### Results for crystals that contain sulfur: band gap, density and mean nearest-neighbour distance

Listed below are the band gap, density and mean nearest-neighbour distance of 9 crystals that contain sulfur, each of them calculated at the PBE level with GPAW.

```
crystal         structure  band gap (eV)  density (g/cm³)  mean nearest-neighbour distance (Å)
CuS           zinc blende           0.00              4.4                                2.266
ZrSnSe2S2              C2           1.03              3.6                                2.467
PbSnS2               R-3m           0.00              6.2                                2.943
Ga4In4TeSe6S         Amm2           0.00              5.3                                2.634
Sn2SeS3              Ima2           0.83              4.5                                2.621
Mg6Se5S                Cm           2.65              3.0                                2.550
ZrTiS4             P4/nbm           0.29              3.7                                2.399
Cu6Hg3As4S12           R3           0.27              5.2                                2.344
Zn8Te5Se2S             Pm           0.56              5.3                                2.520
```

The mean band gap is 1.01 eV among the 5 crystals that contain selenium and 0.14 eV among those that do not. Looking across the table, the density is mostly lower where the band gap is larger, even if this does not hold for every pair of crystals. Zn8Te5Se2S runs against this tendency: its band gap of 0.56 eV is larger than that of CuS (0.00 eV), yet its density, 5.3 g/cm³, is higher than the 4.4 g/cm³ found for CuS.